**Calculated density and maximum zone-centre phonon frequency without LO shift of crystals that contain tungsten**

Below are the density and maximum zone-centre phonon frequency without LO shift of 13 crystals that contain tungsten. None of these numbers comes from experiment. They were all calculated in CP2K 2026.2 at the PBE level.

```json
[
  {"crystal": "WMoO6", "structure": "P4mm", "density (g/cm³)": 5.40, "max. phonon at Γ, no LO shift (cm⁻¹)": 990},
  {"crystal": "W2MoO9", "structure": "Cmmm", "density (g/cm³)": 5.54, "max. phonon at Γ, no LO shift (cm⁻¹)": 942},
  {"crystal": "SrWO4", "structure": "I4_1/a", "density (g/cm³)": 6.05, "max. phonon at Γ, no LO shift (cm⁻¹)": 902},
  {"crystal": "K2ZrWO6", "structure": "P4/mmm", "density (g/cm³)": 5.52, "max. phonon at Γ, no LO shift (cm⁻¹)": 793},
  {"crystal": "CuWO3", "structure": "cubic perovskite", "density (g/cm³)": 8.41, "max. phonon at Γ, no LO shift (cm⁻¹)": 623},
  {"crystal": "WSi2", "structure": "P6_222", "density (g/cm³)": 9.77, "max. phonon at Γ, no LO shift (cm⁻¹)": 409},
  {"crystal": "TaAl6W", "structure": "P4/mmm", "density (g/cm³)": 7.00, "max. phonon at Γ, no LO shift (cm⁻¹)": 344},
  {"crystal": "AlNi2W", "structure": "Heusler", "density (g/cm³)": 10.57, "max. phonon at Γ, no LO shift (cm⁻¹)": 298},
  {"crystal": "WGe", "structure": "WC type", "density (g/cm³)": 13.15, "max. phonon at Γ, no LO shift (cm⁻¹)": 267},
  {"crystal": "NbW5", "structure": "Cmmm", "density (g/cm³)": 17.14, "max. phonon at Γ, no LO shift (cm⁻¹)": 224},
  {"crystal": "IrWGe2", "structure": "Heusler", "density (g/cm³)": 14.44, "max. phonon at Γ, no LO shift (cm⁻¹)": 202},
  {"crystal": "Ga3W", "structure": "I4/mmm", "density (g/cm³)": 10.43, "max. phonon at Γ, no LO shift (cm⁻¹)": 199},
  {"crystal": "RuW", "structure": "WC type", "density (g/cm³)": 15.76, "max. phonon at Γ, no LO shift (cm⁻¹)": 159}
]
```

The density and the maximum zone-centre phonon frequency without LO shift tend to move in opposite directions in this table. A crystal with a higher density will most often have a lower maximum zone-centre phonon frequency without LO shift. A few may break the pattern. The trend does not hold for every pair. Compare WGe with Ga3W. The density of WGe is 13.15 g/cm³, that of Ga3W is 10.43 g/cm³. But the maximum zone-centre phonon frequency without LO shift of WGe is higher, at 267 cm⁻¹ against 199 cm⁻¹. Which crystal has the highest maximum zone-centre phonon frequency without LO shift? It is WMoO6, at 990 cm⁻¹. The lowest belongs to RuW, at 159 cm⁻¹.